**A table of volume per atom and density for crystals of space group R3m**

Below are the volume per atom and density of 10 crystals of space group R3m, obtained from PBEsol calculations in the unnamed plane-wave code.

| crystal | volume per atom (Å³) | density (g/cm³) |
|---|---|---|
| SiGe13 | 22.6 | 5.1 |
| MgHgS2 | 23.9 | 5.0 |
| Ga2AsN | 16.6 | 5.7 |
| CaInAs | 26.6 | 4.8 |
| CoNiPtSi3 | 13.4 | 8.2 |
| CuAgPdSn | 15.9 | 10.3 |
| NiS | 13.2 | 5.7 |
| AlGa3Sb4 | 28.7 | 5.2 |
| BePbAs2 | 23.1 | 6.6 |
| CoNiPd2 | 12.7 | 10.8 |

Ordered by volume per atom, the crystals fall roughly into the reverse order of density. Compared with NiS, CuAgPdSn has a larger volume per atom (15.9 Å³ against 13.2 Å³) but a higher density (10.3 g/cm³ against 5.7 g/cm³), contrary to the trend. The mean atomic mass of CuAgPdSn is 99.1 u, against 45.4 u for NiS. This heavier average more than offsets the larger volume per atom of CuAgPdSn, so CuAgPdSn is the denser of the two, density being mean atomic mass over volume per atom. The smallest volume per atom, 12.7 Å³, belongs to CoNiPd2, and the largest, 28.7 Å³, to AlGa3Sb4.